The table below lists the birefringence and electronic permittivity of 11 crystals that contain calcium, all calculated with LDA in VASP 6.6.1. The geometries were taken from an earlier relaxation performed with r2SCAN.

```
crystal,structure,"birefringence, extraordinary less ordinary index",electronic relative permittivity
CaGaAsO,P6_3mc,-0.8443,8.7
CaAlAsO,P6_3mc,-0.4790,6.7
CaMgAlAgS4,I-4,-0.1040,4.9
CaTiO3,R-3,-0.2515,4.8
SrCaTi2O6,R3,-0.2425,4.8
CaPbO3,R-3,-0.1717,4.8
Ca2TaAlO6,Fm-3m,0.0000,4.4
Ca2SiGeO6,Fm-3m,0.0000,4.0
CaMgSn2O6,R3,-0.1057,3.9
CaSnO3,R-3,-0.0814,3.8
CaGeO3,R-3,-0.0646,3.8
```

A higher electronic permittivity usually goes with a lower birefringence in this table. One departure concerns Ca2TaAlO6 and CaSnO3. The electronic permittivity is 4.4 for Ca2TaAlO6 and 3.8 for CaSnO3, while the birefringence is 0.0000 and -0.0814 respectively, so the birefringence of Ca2TaAlO6 is higher despite the higher electronic permittivity.